The table below collects the energy above the bulk, layer spacing and mean nearest-neighbour distance for 13 sheets that contain antimony. Every value comes from a SevenNet-0+D3(BJ) calculation carried out in SevenNet.

```
crystal	form	energy above the bulk (J/m²)	layer spacing (Å)	mean nearest-neighbour distance (Å)
BiSb3Te6	2 layers	0.4	10.12	3.029
Bi3SbTe4Se2	2 layers	0.5	9.98	2.980
Bi2Sb4Te7Se2	2 layers	0.4	9.98	2.979
InSb3Te5Se	2 layers	0.4	9.86	2.957
Sb2Te2Se	3 layers	0.5	9.82	2.952
Bi3SbTe4S2	2 layers	0.4	9.83	2.914
Sb2Te2S	2 layers	0.4	9.81	2.899
ScBi2SbTe4Se2	2 layers	0.4	9.92	2.890
Sb4Te3Se3	2 layers	0.5	9.67	2.882
Sb4Te2Se3S	2 layers	0.4	9.72	2.864
BiSbS3	2 layers	0.4	9.09	2.646
CuSbPCl	4 layers	0.6	7.13	2.496
NbSbN2Cl2	2 layers	0.3	9.57	2.321
```

In general, the mean nearest-neighbour distance follows the layer spacing: where the layer spacing is larger, the mean nearest-neighbour distance is usually larger too. Set against Sb2Te2Se, ScBi2SbTe4Se2 breaks the pattern: with 9.92 Å its layer spacing is larger than the 9.82 Å of Sb2Te2Se, but with 2.890 Å its mean nearest-neighbour distance is smaller than the 2.952 Å of Sb2Te2Se. For the 10 crystals that contain tellurium, the mean layer spacing comes to 9.87 Å, against 8.60 Å for the other entries.